Maximum zone-centre phonon frequency without LO shift, formation energy, transverse speed of sound and Young's modulus for a set of crystals of space group Pmm2

This table holds calculated maximum zone-centre phonon frequency without LO shift, formation energy, transverse speed of sound and Young's modulus for 11 crystals of space group Pmm2. The method is PET-OMAD-S, the program UPET.

```
crystal	max. phonon at Γ, no LO shift (cm⁻¹)	formation energy (eV/atom)	transverse speed of sound (km/s)	Young's modulus (GPa)
Ag5PdSn2	172.7	-0.13	1.77	89
TaNbSiGe	412.3	-0.34	2.39	149
Ti2TaMoSi4	441.0	-0.46	2.96	161
GePb6C5	551.2	1.34	2.11	108
NbVN2	612.9	-1.31	5.29	509
GaInSbAs	218.7	-0.14	2.10	63
VWSi2	446.2	-0.25	2.61	164
Ca3SbAs	240.8	-0.91	1.94	30
HfTa2MoC4	694.9	-0.59	3.40	380
AlGaBiAs	314.9	-0.08	2.08	65
InB3Sb4	603.4	0.40	2.75	118
```

A higher Young's modulus tends to go with a higher transverse speed of sound. Ag5PdSn2 and GaInSbAs run against this: Ag5PdSn2 has the higher Young's modulus (89 GPa against 63 GPa), yet its transverse speed of sound is lower (1.77 km/s against 2.10 km/s).

Of all entries, NbVN2 has the highest transverse speed of sound (5.29 km/s) and Ag5PdSn2 the lowest (1.77 km/s). The 3 crystals that contain arsenic have a mean transverse speed of sound of 2.04 km/s, the others one of 2.91 km/s.